Recorded below are the mean nearest-neighbour distance and density of 10 crystals of four elements. Every value was calculated with PBE+D4 using CP2K 2026.2.

```
crystal,mean nearest-neighbour distance (Å),density (g/cm³)
K5BaSrSb3 (I-4m2),3.5881,3.003
BiSb3Se2S4 (Cm),2.7601,5.705
Al2GaIn2Sb5 (Cm),2.6951,5.095
Al2GaInSb4 (Pm),2.6782,4.939
Cu2BiSbTe4 (P2_1/m),2.6472,6.864
GaIn2As2P (I-4m2),2.5255,5.156
LaSbBr2N2 (Pmm2),2.4597,5.051
Zn2CdSe2S (I-4m2),2.4447,5.090
Ga3InAs2P2 (Pm),2.4132,4.859
Al2Ga2AsN3 (P3m1),1.9985,4.869
```

Of the crystals in the table, Cu2BiSbTe4 has the highest density, at 6.864 g/cm³, and K5BaSrSb3 the lowest, at 3.003 g/cm³. Between mean nearest-neighbour distance and density the table reveals no consistent trend. The mean nearest-neighbour distance hardly separates Al2GaInSb4 (2.6782 Å) from Cu2BiSbTe4 (2.6472 Å), yet the density does, at 4.939 g/cm³ and 6.864 g/cm³.